Crystals of space group R-3m, with elastic constant C13, mean nearest-neighbour distance and elastic constant C11

For each of 13 crystals of space group R-3m, elastic constant C13, mean nearest-neighbour distance and elastic constant C11 are given. These were obtained with MACE-MPA-0, run in MACE.

| crystal | C13 (GPa) | mean nearest-neighbour distance (Å) | C11 (GPa) |
|---|---|---|---|
| Nb2V2MoC5 | 247.6 | 2.1536 | 537.77 |
| Hf3Ta5C8 | 212.9 | 2.2515 | 638.04 |
| Ta6Cr7 | 160.9 | 2.5805 | 314.99 |
| CoNi4Si10 | 127.9 | 2.3346 | 255.54 |
| Al2Cu3Ru3 | 103.7 | 2.5575 | 268.45 |
| In2Fe4Co | 82.6 | 2.5259 | 233.53 |
| InAgAuPd | 70.8 | 2.8465 | 152.36 |
| Mg2ZnCu3 | 49.1 | 2.6491 | 141.87 |
| CaSnSe2 | 37.1 | 3.0137 | 80.12 |
| InAg3O2 | 36.1 | 2.1423 | 30.43 |
| CaPd4O8 | 32.4 | 2.0997 | 95.15 |
| Cd2AsBr | 26.7 | 2.8754 | 56.90 |
| LaTlTe2 | 19.5 | 3.3248 | 54.44 |

- A tendency is seen: as the elastic constant C11 rises, the elastic constant C13 mostly rises with it.
- Compare Cd2AsBr (elastic constant C11 56.90 GPa, elastic constant C13 26.7 GPa) with InAg3O2 (elastic constant C11 30.43 GPa, elastic constant C13 36.1 GPa). Cd2AsBr has the higher elastic constant C11, yet the lower elastic constant C13.
- The highest elastic constant C13 is found for Nb2V2MoC5 (247.6 GPa), the lowest for LaTlTe2 (19.5 GPa).